### Fermi velocity and density of states near the Fermi level calculated for crystals of space group Pmm2

The Fermi velocity and density of states near the Fermi level shown here were obtained from r2SCAN calculations in VASP for 9 crystals of space group Pmm2. The crystal structures used here had been relaxed beforehand with PBEsol. No calculation was needed for the mean atomic mass, as it was obtained from the formula of each crystal.

```
crystal  mean atomic mass (u)  mean Fermi velocity (×10⁵ m/s)  DOS within 0.2 eV of the Fermi level (states/eV per atom)
MgNbPBr                 57.02                             3.9                                                      0.511
TiTlSeO                 86.80                             4.0                                                      0.360
AlNi2Cu                 51.98                             4.2                                                      0.519
CoCuRu2                 81.15                             2.9                                                      0.965
Hf3Nb                  157.09                             3.6                                                      0.868
CoRhRu2                 91.00                             3.6                                                      1.068
NbRuN2                  55.50                             3.6                                                      0.472
AlBAsN                  31.68                             8.6                                                      0.193
Ge2SnPb                117.79                             9.8                                                      0.444
```

At the top end, the Fermi velocity of Ge2SnPb was 9.8 ×10⁵ m/s. At the bottom end was CoCuRu2, with a Fermi velocity of 2.9 ×10⁵ m/s. When the crystals were compared, those with a higher Fermi velocity mostly had a lower density of states near the Fermi level.

This did not hold for AlNi2Cu and NbRuN2. The Fermi velocity of AlNi2Cu was higher, 4.2 ×10⁵ m/s against 3.6 ×10⁵ m/s, yet its density of states near the Fermi level was higher, 0.519 states/eV per atom against 0.472 states/eV per atom. The 3 crystals that contain ruthenium had a mean Fermi velocity of 3.4 ×10⁵ m/s, while the mean for the remaining crystals was 5.7 ×10⁵ m/s.